## Density of states near the Fermi level and work function for a set of films that contain lanthanum

In this exercise we examine 7 films that contain lanthanum. The table reports their density of states near the Fermi level and work function, each calculated with PBE+D4 as implemented in VASP. The structures on which these results rest had been relaxed with PBEsol beforehand.

\begin{tabular}{lrrrr}
\hline
crystal & crystal structure & film & DOS within 0.2 eV of the Fermi level (states/eV per atom) & work function (eV) \\
\hline
BaSr2La3(11-20) & – & 12 Å, Ba at the surface & 2.078 & 2.3 \\
SrLa(11-20) & – & 12 Å, Sr at the surface & 1.920 & 2.5 \\
Sr2CaLa3(11-20) & – & 12 Å, Ca at the surface & 1.875 & 2.8 \\
NaSr2La3(11-20) & – & 12 Å, Na at the surface & 1.573 & 2.9 \\
LaO(110) & rock salt & 9.0 Å & 0.690 & 2.6 \\
LaInCu2(110) & Heusler & 7.2 Å & 0.641 & 3.1 \\
LaTe(001) & rock salt & 6.4 Å & 0.543 & 3.1 \\
\hline
\end{tabular}

For the 4 crystals that contain strontium, the mean work function amounts to 2.6 eV, compared with 2.9 eV for the remainder of the table. A general tendency may be observed here: the larger the work function, the lower, as a rule, the density of states near the Fermi level. The tendency does not hold in every case. Compare Sr2CaLa3(11-20) and LaO(110): the former has the larger work function (2.8 eV against 2.6 eV), but its density of states near the Fermi level is higher (1.875 states/eV per atom against 0.690 states/eV per atom).